### A comparison of formation energy and net spin moment per atom in crystals that contain europium

Listed below are the formation energy and net spin moment per atom of 11 crystals that contain europium, as obtained from calculations at the PBE+U level with VASP. Unlike the other columns, the mean atomic mass is not a result of the calculations but is obtained from the formula of each crystal.

| crystal | formation energy (eV/atom) | net moment per atom (μB) | mean atomic mass (u) |
|---|---|---|---|
| Eu5Sn2As6 (Pbam) | -0.900 | 2.689 | 111.3 |
| Eu2Zn10Ir3 (P4/mbm) | -0.239 | 0.957 | 102.3 |
| EuIn4Ni (P2_1/m) | -0.330 | 0.000 | 111.7 |
| EuNi5Ru4Si4 (I4/mcm) | -0.371 | 0.488 | 68.7 |
| Eu2TaAlO6 (Fm-3m) | -3.461 | 1.400 | 60.8 |
| Eu2Cu3Si5 (Ibam) | -0.349 | 1.392 | 63.5 |
| Rb4EuMg3F12 (R-3m) | -3.549 | 0.350 | 39.7 |
| LiEu2Sn7 (P-4m2) | -0.302 | 0.000 | 114.2 |
| La4Eu3Pd3 (P6_3mc) | -0.461 | 2.327 | 133.1 |
| Eu2CdCu2 (P4/mbm) | -0.166 | 2.906 | 108.7 |
| Eu6Zn23Sb (Fm-3m) | -0.222 | 0.000 | 84.6 |

Within this set, the formation energy offers no reliable guide to the net spin moment per atom.